### Band gaps in a set of crystals of space group Cmmm

This table collects r2SCAN results for the band gaps of 8 crystals of space group Cmmm. I performed the calculations with Quantum ESPRESSO 7.5. Before these calculations, I relaxed the crystal structures with a different method, PBE. Unlike the other columns, the mean atomic mass requires no calculation and is derived from the formula alone.

```
crystal   mean atomic mass (u)  band gap (eV)
HfTiS4                      59            0.2
Zr3VN4                      48            0.0
NbW                        138            0.0
ZnCdH4                      30            0.9
TiTa                       114            0.0
TaAlO4                      45            2.1
Li2CoCl4                    31            0.0
Mg3ZnO4                     25            3.9
```

A larger band gap mostly goes along with a lower mean atomic mass in this set. Compare HfTiS4 and Li2CoCl4. The band gap of HfTiS4 is larger (0.2 eV against 0.0 eV), but its mean atomic mass is higher (59 u against 31 u), contrary to the tendency.